Calculations were carried out with MACE at the MACE-MPA-0 level for 12 point defects in crystals that contain zirconium. The change in volume per atom and distance to the site's neighbours obtained are listed below.

```
crystal     crystal structure                      defect  change in volume (%)  mean distance to neighbours (Å)
Ba2ZrNbO6              P4/mmm  In-doped, cell of 40 atoms                  −0.3                             3.06
Zr2Rh2BiSb                R3m  Pb-doped, cell of 24 atoms                   0.0                             2.79
ZrTiSi4                  F222                    16.7% Hf                  −0.1                             2.75
CaZrS3                   Pnma  As-doped, cell of 40 atoms                   0.0                             2.67
Zr3O                     R-3c   S-doped, cell of 32 atoms                   1.6                             2.47
ZrHf3O8                    P1   P-doped, cell of 24 atoms                   5.2                             2.42
ZrNbCN                    R3m                     14.3% B                   0.5                             2.29
Zr2HfTiO8                 I-4  Bi-doped, cell of 48 atoms                   2.0                             2.26
Zr2HfTiN4                 R3m   C-doped, cell of 32 atoms                   0.2                             2.20
Ba2ZrPbO6              P4/mmm   N-doped, cell of 40 atoms                   0.3                             2.15
ZrTi3O8                    P2   N-doped, cell of 24 atoms                  −0.4                             2.07
ZrTaPb2O6              P4/mmm                     4.17% N                   0.2                             1.96
```

No clear relation between the distance to the site's neighbours and the change in volume per atom is apparent in this table. Among the crystals listed, the distance to the site's neighbours is largest for In-doped Ba2ZrNbO6, at 3.06 Å, and smallest for ZrTaPb2O6 with 4.17% N, at 1.96 Å.